For 19 crystals that contain platinum, the density of states near the Fermi level and mean nearest-neighbour distance were calculated with PBEsol, using the unnamed code. The results are given in the following table.

```
crystal                DOS within 0.2 eV of the Fermi level (states/eV per atom)  mean nearest-neighbour distance (Å)
In2Pt (antifluorite)                                                         0.4                                 2.76
CaPt2P2 (I4/mmm)                                                             0.4                                 2.49
Pt5Rh3 (I4/mmm)                                                              1.7                                 2.73
ZnPt (NiAs type)                                                             0.3                                 2.55
PtIrSi (half-Heusler)                                                        0.3                                 2.43
PtRhRu2 (P4mm)                                                               1.1                                 2.65
TiPt (Pmma)                                                                  1.0                                 2.72
FeCo3Ni3Pt (P-4m2)                                                           1.0                                 2.47
AlNiPt (I4mm)                                                                0.4                                 2.47
Pd4Pt2Si3 (Amm2)                                                             0.2                                 2.44
PdPt3Si4 (Pm)                                                                0.2                                 2.42
Mn3Cu2PtSb3 (P3m1)                                                           0.4                                 2.59
CoPt (WC type)                                                               1.0                                 2.61
TiZnPt2 (Heusler)                                                            0.7                                 2.67
PtGe (I-4m2)                                                                 0.5                                 2.55
Pt3Ir (P-6m2)                                                                1.7                                 2.73
PtRhIr2 (P4/mmm)                                                             1.2                                 2.64
LaPtSn (half-Heusler)                                                        1.8                                 2.94
LaTiPt2 (Heusler)                                                            1.3                                 2.94
```

In general, the mean nearest-neighbour distance is larger where the density of states near the Fermi level is higher. Against the tendency, PtRhIr2 shows a higher density of states near the Fermi level than In2Pt (1.2 states/eV per atom against 0.4 states/eV per atom) together with a smaller mean nearest-neighbour distance (2.64 Å against 2.76 Å).